The values in this table are mean nearest-neighbour distance and surface energy for 14 films that contain germanium, calculated in SevenNet 0.13.0 at the SevenNet-0 level.

| crystal | crystal structure | film | mean nearest-neighbour distance (Å) | surface energy (J/m²) |
|---|---|---|---|---|
| NbGe2(001) | I4/mmm | 8.5 Å | 2.7989 | 0.7 |
| ZnGeN2(11-20) | R3m | 6.4 Å | 1.8562 | 1.1 |
| MgGeAs2(110) | I-42d | 6.3 Å | 2.4758 | 0.5 |
| Cu2GeSe3(010) | Cc | 17.6 Å | 2.4030 | 0.3 |
| Pd2SiGe(010) | Pmc2_1 | 6.2 Å | 2.3997 | 1.2 |
| CaGe2(10-10) | P6_3mc | 13.8 Å | 2.6925 | 0.6 |
| NiPdSiGe(100) | Pmn2_1 | 5.2 Å | 2.3524 | 0.9 |
| GeSnO4(001) | P2_1/c | 5.1 Å | 1.8814 | 1.1 |
| ScVGe4(110) | F222 | 8.7 Å | 2.6027 | 0.8 |
| TiGe2(100) | Fddd | 11.2 Å | 2.6235 | 0.9 |
| Ag2GeTeS2(100) | Imm2 | 8.3 Å | 2.3758 | 0.2 |
| BaMnCoGe2(010) | Fdd2 | 10.6 Å | 2.5511 | 0.8 |
| Cr2MoGe6(001) | C222 | 13.4 Å | 2.5692 | 0.9 |
| GePbO4(010) | Cmmm | 6.9 Å | 1.9927 | 0.5 |

Comparing the surface energy with the mean nearest-neighbour distance across the table, no obvious trend shows up. Looking at the mean nearest-neighbour distance, the range runs from 1.8562 Å for ZnGeN2(11-20) up to 2.7989 Å for NbGe2(001).